### Crystals that contain lanthanum: calculated mean nearest-neighbour distance and bulk modulus

The table lists the mean nearest-neighbour distance and bulk modulus of 9 crystals that contain lanthanum, as calculated at the PET-OMAD-S level with UPET 0.3.1.

\begin{tabular}{lrr}
\hline
crystal & mean nearest-neighbour distance (Å) & bulk modulus (GPa) \\
\hline
La2CdPb (Amm2) & 3.1649 & 45 \\
La4TeS3 (Pm-3m) & 2.9995 & 92 \\
La3GeI5 (P-1) & 3.0253 & 14 \\
LaCu (CsCl type) & 3.0981 & 63 \\
LaIr2Si2 (I4/mmm) & 2.5599 & 154 \\
La4SeSO4 (C2/m) & 2.5256 & 98 \\
LaIn2N3 (P-3m1) & 2.3884 & 149 \\
La3Mo2N3O4 (Immm) & 2.1310 & 174 \\
LaScO3 (P-6m2) & 2.1982 & 125 \\
\hline
\end{tabular}

A higher bulk modulus is, in most cases, accompanied by a smaller mean nearest-neighbour distance. LaIr2Si2 goes against this: its bulk modulus is higher than that of LaScO3 (154 GPa against 125 GPa), yet its mean nearest-neighbour distance is larger (2.5599 Å against 2.1982 Å).

The highest bulk modulus in the table is found for La3Mo2N3O4 (174 GPa), and the lowest for La3GeI5 (14 GPa). Averaged over the 3 crystals that contain oxygen, the bulk modulus is 132 GPa. For the remaining crystals, the average is 86 GPa.